# Table of minimum direct gap, effective hole mass and Young's modulus for crystals that contain boron

The values in this table are calculated minimum direct gap, effective hole mass and Young's modulus for 12 crystals that contain boron, obtained with r2SCAN as implemented in VASP.

| crystal | structure | minimum direct gap (eV) | hole mass (mₑ) | Young's modulus (GPa) |
|---|---|---|---|---|
| AlB2Sb3 | Imm2 | 0.750 | 0.179 | 143 |
| AlBSbP | P3m1 | 1.395 | 0.265 | 156 |
| AlBAs2 | P-4m2 | 1.029 | 0.232 | 166 |
| AlB2As3 | Imm2 | 1.168 | 0.243 | 203 |
| AlBAsN | P3m1 | 0.808 | 0.306 | 275 |
| AlBPN | P3m1 | 1.714 | 0.376 | 308 |
| BAs | zinc blende | 3.439 | 0.219 | 311 |
| B3P2N | P3m1 | 1.280 | 0.301 | 368 |
| InB3N4 | P-43m | 3.865 | 0.908 | 376 |
| B4P3N | P-43m | 0.733 | 0.268 | 440 |
| B2PN | P3m1 | 1.161 | 0.313 | 458 |
| BN | zinc blende | 9.533 | 0.503 | 901 |

A larger effective hole mass is, as a rule, accompanied by a higher Young's modulus. Compare AlBPN and B4P3N: the effective hole mass is 0.376 mₑ for AlBPN and 0.268 mₑ for B4P3N, while the Young's modulus is 308 GPa and 440 GPa. So the crystal with the larger effective hole mass here has the lower Young's modulus. AlBSbP compared with BAs gives a second exception. Its effective hole mass is larger (0.265 mₑ against 0.219 mₑ), and its Young's modulus is nevertheless lower (156 GPa against 311 GPa). Averaged over the 6 crystals that contain aluminium, the Young's modulus is 208 GPa. For the rest it is 476 GPa.